This table holds refractive index, mean nearest-neighbour distance and birefringence for 8 crystals that contain hafnium, all calculated in the unnamed code at the r2SCAN level.

<table>
<tr><th>crystal</th><th>long-wavelength refractive index</th><th>mean nearest-neighbour distance (Å)</th><th>birefringence, extraordinary less ordinary index</th></tr>
<tr><td>Ba2HfTiO6 (Fm-3m)</td><td>2.245</td><td>2.18</td><td>0.000</td></tr>
<tr><td>ZrHfO4 (P-4m2)</td><td>2.214</td><td>2.07</td><td>-0.120</td></tr>
<tr><td>HfO2 (P4_2/nmc)</td><td>2.175</td><td>2.06</td><td>-0.109</td></tr>
<tr><td>Hf3SnO8 (I-42m)</td><td>2.162</td><td>2.03</td><td>-0.094</td></tr>
<tr><td>HfSn3O8 (I-42m)</td><td>2.161</td><td>2.01</td><td>-0.069</td></tr>
<tr><td>Li2HfF6 (P-31m)</td><td>1.493</td><td>2.01</td><td>0.007</td></tr>
<tr><td>HfSnO4 (I4_1/a)</td><td>2.149</td><td>2.00</td><td>-0.085</td></tr>
<tr><td>HfSiO4 (F-43m)</td><td>1.468</td><td>1.67</td><td>0.000</td></tr>
</table>

Refractive index ranges from 1.468 for HfSiO4 to 2.245 for Ba2HfTiO6. The table shows a tendency for mean nearest-neighbour distance to follow refractive index. Crystals with a higher refractive index mostly have a larger mean nearest-neighbour distance. An exception: HfSnO4 has a higher refractive index than Li2HfF6 (2.149, 1.493), while its mean nearest-neighbour distance of 2.00 Å is smaller than the 2.01 Å of Li2HfF6.